The table below lists the volume per atom and density of 13 crystals of space group P6_3/mmc, calculated with LDA in VASP 6.6.1. Note the mean atomic mass column: it comes straight from the formula rather than from the calculations.

```
crystal,volume per atom (Å³),mean atomic mass (u),density (g/cm³)
GaS,20.7,50.89,4.09
BaS,37.9,84.70,3.71
Ti2GeC,12.7,45.09,5.90
Ag,16.0,107.87,11.17
TaS2,17.9,81.69,7.59
GaO,12.3,42.86,5.79
Ti2Sn,17.2,71.48,6.91
BP,17.2,20.89,2.02
Mg2Zn,18.4,38.00,3.43
Rb,79.8,85.47,1.78
GaSe,23.6,74.35,5.24
CaGa2,19.7,59.84,5.05
AlCu3,11.6,54.41,7.79
```

The density and the volume per atom broadly move in opposite directions. A crystal with a higher density will usually have a smaller volume per atom, though not always. Compare GaSe with BP: GaSe has the higher density (5.24 g/cm³ against 2.02 g/cm³) but the larger volume per atom (23.6 Å³ against 17.2 Å³). Why is GaSe denser than BP despite its larger volume per atom? Its atoms are heavier on average, 74.35 u compared with 20.89 u, and density is the mean atomic mass divided by the volume per atom. Comparing TaS2 with GaO gives another counter-example: the density of TaS2 is 7.59 g/cm³ and that of GaO is 5.79 g/cm³, so TaS2 has the higher density, but its volume per atom is larger, at 17.9 Å³ against 12.3 Å³. TaS2 is denser than GaO even though its atoms take up more room. The reason is its higher mean atomic mass, 81.69 u against 42.86 u, since density is simply mean atomic mass divided by volume per atom. Rb has the largest volume per atom in the table, at 79.8 Å³, whereas the smallest volume per atom belongs to AlCu3, at 11.6 Å³. The series GaO 12.3 Å³, GaS 20.7 Å³, GaSe 23.6 Å³ differs in one element only, taken successively down its group. Along it, the volume per atom rises each time.